## Computed maximum gap near the Fermi level and change in volume per atom for point defects in crystals that contain sulfur

Listed here are the maximum gap near the Fermi level and change in volume per atom of 8 point defects in crystals that contain sulfur. Each value was computed with PBEsol in VASP 6.6.1.

| crystal | crystal structure | defect | max. gap near the Fermi level (eV) | change in volume (%) |
|---|---|---|---|---|
| Zn2SeS | P3m1 | 8.33% Sb | 0.67 | 0.884 |
| Zn5SeS4 | R3m | 25% Cl | 0.27 | 6.258 |
| TiSn3S8 | R-3m | N-doped, cell of 24 atoms | 0.39 | −2.612 |
| Zn3Se2S | P3m1 | As-doped, cell of 24 atoms | 1.26 | 1.077 |
| PtSnS | P2_13 | 12.5% I | 0.52 | 3.515 |
| CdZnS2 | P3m1 | 25% I | 0.83 | 15.469 |
| MgZn4S5 | R3m | 20% P | 0.77 | 0.583 |
| MgHgS2 | R3m | Tl-doped, +1.5% biaxial strain in the (0001) plane, cell of 28 atoms | 0.60 | 0.976 |

The change in volume per atom is largest for CdZnS2 with 25% I (15.469 %) and smallest for N-doped TiSn3S8 (−2.612 %). In this table, the maximum gap near the Fermi level does not clearly track the change in volume per atom.